# Computed values for point defects in crystals that contain sulfur: distance to the site's neighbours, change in volume per atom and maximum gap near the Fermi level

The table below lists the distance to the site's neighbours, change in volume per atom and maximum gap near the Fermi level of 11 point defects in crystals that contain sulfur, all calculated with rev-vdW-DF2 in Quantum ESPRESSO 7.5.

| crystal | crystal structure | defect | mean distance to neighbours (Å) | change in volume (%) | max. gap near the Fermi level (eV) |
|---|---|---|---|---|---|
| Ge2SeS | Pmn2_1 | 12.5% As | 2.5704 | -0.27 | 0.8 |
| Ge8Se7S | Pm | 7.14% Br | 2.9112 | -1.23 | 0.6 |
| WMoSeS3 | P3m1 | Ta-doped, cell of 24 atoms | 2.4502 | 0.20 | 0.6 |
| W2Se3S | P3m1 | 16.7% As | 2.6217 | -0.97 | 0.5 |
| MoS2 | P6_3/mmc | 25% Cl | 2.5662 | 1.69 | 0.3 |
| WMoTeS3 | P3m1 | As-doped, cell of 24 atoms | 2.5619 | -0.23 | 0.3 |
| Pb4Se3S | Pmm2 | 8.33% I | 3.3161 | 1.64 | 0.3 |
| Se5S | P1 | 4% Sb | 2.6772 | 0.01 | 0.5 |
| Mo2TeSe2S | P3m1 | 12.5% Cl | 2.5429 | -0.17 | 0.3 |
| Ge4Se3S | Pm | 8.33% Bi | 2.8214 | 1.51 | 0.4 |
| Sc2Ge2S5 | P-3m1 | Mg-doped, cell of 36 atoms | 2.7373 | -0.09 | 1.0 |

The largest distance to the site's neighbours in the table belongs to Pb4Se3S with 8.33% I (3.3161 Å), while Ta-doped WMoSeS3 has the smallest (2.4502 Å). Knowing the maximum gap near the Fermi level of a crystal in this table does not allow a reliable guess at its distance to the site's neighbours. Of the crystals listed, 4 contain molybdenum. Their mean distance to the site's neighbours is 2.5303 Å, while the mean for all others is 2.8079 Å.